Each row below is one of 7 crystals that contain gadolinium, with its effective hole mass and net spin moment per atom as calculated by the unnamed code using r2SCAN.

| crystal | hole mass (mₑ) | net moment per atom (μB) |
|---|---|---|
| GdGaO3 (R3c) | 1.85 | 1.4 |
| Gd2O3 (Ia-3) | 1.69 | 2.8 |
| Gd2Ti2O7 (Fd-3m) | 1.27 | 1.3 |
| Gd3YSc4O12 (Pm) | 1.05 | 1.1 |
| GdLu4Y3O12 (Pm) | 1.04 | 0.3 |
| GdYSc2O6 (Pmn2_1) | 1.03 | 0.7 |
| GdY3Sc4O12 (Pm) | 1.01 | 0.3 |

At the upper end of the effective hole mass range is GdGaO3, with 1.85 mₑ. At the lower end is GdY3Sc4O12, with 1.01 mₑ. Looking at net spin moment per atom and effective hole mass side by side, most crystals with a larger net spin moment per atom also show a larger effective hole mass. The trend does not hold for Gd2O3 and GdGaO3. Gd2O3 has a larger net spin moment per atom than GdGaO3 (2.8 μB and 1.4 μB). Its effective hole mass of 1.69 mₑ is still smaller than the 1.85 mₑ of GdGaO3. The mean effective hole mass is 1.03 mₑ for the 4 crystals that contain yttrium and 1.60 mₑ for all the others.